## Crystals of space group P3m1: mean nearest-neighbour distance, density and maximum zone-centre phonon frequency without LO shift

Calculations with MACE-MPA-0, performed in MACE, provide the mean nearest-neighbour distance, density and maximum zone-centre phonon frequency without LO shift of the 9 crystals of space group P3m1 gathered in the following table.

```
crystal     mean nearest-neighbour distance (Å)  density (g/cm³)  max. phonon at Γ, no LO shift (cm⁻¹)
CaGaSiH                                  2.0837             3.42                               1170.86
ScAl3Ga2N6                               1.9412             4.15                                774.98
In2BP3                                   2.2943             4.27                                600.57
ZrHfMoN3                                 2.2237             9.91                                572.02
MgZn2GeO4                                2.0092             4.51                                544.04
Ga2PN                                    2.0900             4.75                                383.41
Mg6TeSe4S                                2.5877             3.12                                350.94
Ga2SbP                                   2.4617             4.76                                329.17
CoCuPt                                   2.5680            13.27                                233.71
```

Crystals with a higher maximum zone-centre phonon frequency without LO shift tend to have a smaller mean nearest-neighbour distance. Among the departures from this tendency is In2BP3. Its maximum zone-centre phonon frequency without LO shift of 600.57 cm⁻¹ exceeds the 544.04 cm⁻¹ of MgZn2GeO4, whereas its mean nearest-neighbour distance (2.2943 Å) is larger than the 2.0092 Å found for MgZn2GeO4. The highest maximum zone-centre phonon frequency without LO shift in the table belongs to CaGaSiH (1170.86 cm⁻¹), and the lowest to CoCuPt (233.71 cm⁻¹).